## Calculated change in volume per atom and distance to the site's neighbours of point defects in crystals that contain indium

The change in volume per atom and distance to the site's neighbours of 11 point defects in crystals that contain indium are listed below. They were computed with VASP 6.6.1, using PBE.

<table>
<tr><th>crystal</th><th>crystal structure</th><th>defect</th><th>change in volume (%)</th><th>mean distance to neighbours (Å)</th></tr>
<tr><td>AlIn3As2P2</td><td>R3m</td><td>25% Ge</td><td>0.63</td><td>2.594</td></tr>
<tr><td>In2PTe</td><td>R-3m</td><td>Cl-doped, cell of 28 atoms</td><td>2.64</td><td>3.088</td></tr>
<tr><td>Ga2In4SbAs5</td><td>P3m1</td><td>20% Si</td><td>−1.11</td><td>2.570</td></tr>
<tr><td>GaInAsP</td><td>P3m1</td><td>25% Si</td><td>0.40</td><td>2.520</td></tr>
<tr><td>GaIn4Sb5</td><td>R3m</td><td>6.67% Te</td><td>1.31</td><td>2.981</td></tr>
<tr><td>AlIn4As3P2</td><td>R3m</td><td>8.33% Cd</td><td>−0.45</td><td>2.599</td></tr>
<tr><td>Al3InN4</td><td>Pm</td><td>Sc-doped, cell of 32 atoms</td><td>−0.67</td><td>2.071</td></tr>
<tr><td>YInN2</td><td>P4/nmm</td><td>Si-doped, cell of 32 atoms</td><td>0.19</td><td>2.212</td></tr>
<tr><td>GaIn2N3</td><td>P3m1</td><td>25% Cd</td><td>0.37</td><td>2.222</td></tr>
<tr><td>In3BAs4</td><td>Pm</td><td>8.33% Fe</td><td>−2.62</td><td>2.479</td></tr>
<tr><td>AlIn7N8</td><td>Pm</td><td>Ga-doped, cell of 32 atoms</td><td>−1.92</td><td>2.009</td></tr>
</table>

The change in volume per atom is largest for Cl-doped In2PTe, with 2.64 %. It is smallest for In3BAs4 with 8.33% Fe, with −2.62 %. The table shows a link between the two properties. A larger change in volume per atom mostly comes with a larger distance to the site's neighbours. GaInAsP with 25% Si and AlIn4As3P2 with 8.33% Cd go against this tendency. The change in volume per atom of GaInAsP with 25% Si is larger, 0.40 % against −0.45 %. Yet its distance to the site's neighbours is smaller, 2.520 Å against 2.599 Å. Likewise, Sc-doped Al3InN4 has a larger change in volume per atom than In3BAs4 with 8.33% Fe (−0.67 % and −2.62 %). Its distance to the site's neighbours does not follow. It is smaller, with 2.071 Å for Sc-doped Al3InN4 and 2.479 Å for In3BAs4 with 8.33% Fe.